# Outward shift of the neighbours, defect formation energy and maximum shift of a host atom of point defects in crystals that contain silicon

Listed below are 10 point defects in crystals that contain silicon together with their outward shift of the neighbours, defect formation energy and maximum shift of a host atom. These values were obtained from calculations with LDA performed in CP2K 2026.2.

\begin{tabular}{lrrrrr}
\hline
crystal & crystal structure & defect & mean outward shift of neighbours (Å) & defect formation energy (eV) & max. shift of a host atom (Å) \\
\hline
Si14GeSn & Cm & Si vacancy (site 5 of 10), cell of 31 atoms & -0.363 & 2.1 & 1.115 \\
Si2C & P3m1 & C-on-Si antisite (next to 4 C), cell of 24 atoms & -0.220 & 3.8 & 0.226 \\
SiGe & Imm2 & Si vacancy, −1\% biaxial strain in the (001) plane, cell of 31 atoms & -0.203 & 2.6 & 0.320 \\
Si2GeC & P-4m2 & C vacancy, −1\% biaxial strain in the (001) plane, cell of 31 atoms & -0.159 & 0.7 & 0.291 \\
SiGe4Sn & Cm & Ge-on-Sn antisite (next to 2 Ge and 2 Si), cell of 36 atoms & -0.122 & -0.1 & 0.127 \\
SiO2 & P4\_2/mnm & O vacancy, cell of 23 atoms & -0.055 & 7.0 & 0.080 \\
Si2GeSn & Pmm2 & Si-on-Ge antisite, cell of 32 atoms & -0.031 & 0.1 & 0.032 \\
Si3Ge & C2 & Si-on-Ge antisite, cell of 24 atoms & -0.030 & 0.5 & 0.039 \\
CoSi2 & fluorite & Co-on-Si antisite, cell of 24 atoms & -0.018 & 2.7 & 0.018 \\
SiGe2Sn & P3m1 & Ge-on-Si antisite (next to 1 Ge and 3 Si), cell of 32 atoms & 0.036 & -0.1 & 0.037 \\
\hline
\end{tabular}

The maximum shift of a host atom ranged from 0.018 Å for the Co-on-Si antisite in CoSi2 to 1.115 Å for the Si vacancy in Si14GeSn. The maximum shift of a host atom and the outward shift of the neighbours tended to move in opposite directions: where the maximum shift of a host atom was larger, the outward shift of the neighbours was usually smaller. An exception to this tendency was the Si vacancy in SiGe: its maximum shift of a host atom was larger than that of the C-on-Si antisite in Si2C (0.320 Å against 0.226 Å), yet its outward shift of the neighbours was larger (-0.203 Å against -0.220 Å). The defects carried no charge, and their energies were referenced to the pure elements as the source and sink of atoms.